For 7 crystals that contain manganese, the maximum atomic spin moment and band gap were calculated with LDA+U, using GPAW, and are collected in the table below. These calculations use structures that had already been relaxed with PBEsol. Of the listed quantities, the mean atomic mass is the one that does not depend on the calculations, since the formula determines it.

| crystal | structure | max. spin moment of an atom (μB) | band gap (eV) | mean atomic mass (u) |
|---|---|---|---|---|
| CsRbMnHgF6 | P4/nmm | 3.02 | 1.157 | 59 |
| CsRbMnHgF6 | P4_2/mmc | 4.40 | 0.000 | 59 |
| CsRbMnHgF6 | F-43m | 3.05 | 0.960 | 59 |
| MnO2 | Pnnm | 2.86 | 0.489 | 29 |
| Sr2MnFeO6 | P4/mmm | 3.62 | 0.000 | 38 |
| MnGa2O4 | spinel | 4.43 | 1.768 | 37 |
| Mn3O4 | Fd-3m | 4.33 | 0.000 | 33 |

In this table, the maximum atomic spin moment and the band gap show no clear relation to each other.